The table lists the isotopically pure lattice thermal conductivity at 300 K and volume per atom of 6 crystals that contain zinc, calculated with PET-OMAD-S in UPET. The column for mean atomic mass follows from the formula of each crystal and does not depend on the calculations.

```
crystal    structure  lattice thermal conductivity at 300 K, single isotopes (W/(m K))  volume per atom (Å³)  mean atomic mass (u)
MgZnTe2        P-4m2                                                             11.01                 30.60                  86.2
Zn5Te2Se3        R3m                                                             10.20                 24.61                  81.9
SrZn2As2       P-3m1                                                              4.54                 21.83                  73.6
Zn3CdS4        P-43m                                                             17.14                 20.51                  54.6
Cu2ZnSnS4        I-4                                                             10.12                 19.40                  54.9
Mg2ZnO3       I4/mmm                                                             14.54                  9.50                  27.0
```

MgZnTe2 has the largest volume per atom in the table, 30.60 Å³, and Mg2ZnO3 has the smallest, 9.50 Å³. As a tendency, the volume per atom increases with the mean atomic mass, so crystals with a higher mean atomic mass mostly show a larger volume per atom. Cu2ZnSnS4 goes against this tendency: its mean atomic mass is higher than that of Zn3CdS4 (54.9 u against 54.6 u), yet its volume per atom is smaller (19.40 Å³ against 20.51 Å³).